Table of effective hole mass, band gap and effective electron mass for crystals that contain magnesium

I calculated the effective hole mass, band gap and effective electron mass of 18 crystals that contain magnesium with PBEsol, using FLEUR, and put the results in the table below. The average atomic mass is fixed by the formula, so it doesn't depend on the calculations.

```
crystal	mean atomic mass (u)	hole mass (mₑ)	band gap (eV)	electron mass (mₑ)
LuMgAlO4 (I4mm)	41	1.1	1.55	0.273
LuMgScO4 (I4mm)	44	1.2	2.65	0.744
MgCdTe2 (P3m1)	98	0.3	1.28	0.111
MgZn2CdO4 (Amm2)	41	0.5	0.68	0.175
Mg3Te2Se (P3m1)	68	0.4	1.80	0.188
MgZnSeS (Pmm2)	50	0.4	1.97	0.176
Mg2HgSeS2 (P3m1)	65	0.2	0.64	0.108
Mg3Zn2O5 (Immm)	28	1.5	2.63	0.294
CaMg2Bi2 (P-3m1)	101	0.1	0.51	0.041
MgZnTeSe (Pmm2)	74	0.3	1.21	0.135
MgTe2 (Pa-3)	93	0.6	1.00	0.410
MgPbS2 (Pmmn)	74	0.4	1.04	0.266
MgNiF4 (Cmmm)	26	8.7	1.28	2.039
Mg6AsP3 (R-3m)	31	0.5	0.47	0.289
MgTe (NiAs type)	76	0.3	0.83	0.283
SrMg2F6 (P-3m1)	28	3.1	5.94	0.492
MgZn3S4 (P3m1)	44	0.5	2.22	0.183
Mg4ZnCdO6 (P-3m1)	31	1.2	2.21	0.361
```

- MgNiF4 has the largest effective hole mass in the table at 8.7 mₑ, and CaMg2Bi2 has the smallest effective hole mass at 0.1 mₑ.
- I see a tendency for a larger effective hole mass to come with a larger effective electron mass, with a few entries that don't follow it.
- It doesn't hold for every pair. For MgZn2CdO4 I get an effective hole mass of 0.5 mₑ and an effective electron mass of 0.175 mₑ, for MgTe an effective hole mass of 0.3 mₑ and an effective electron mass of 0.283 mₑ, so MgZn2CdO4 has the larger effective hole mass but its effective electron mass is smaller.

Band gaps calculated with PBEsol are usually smaller than measured ones.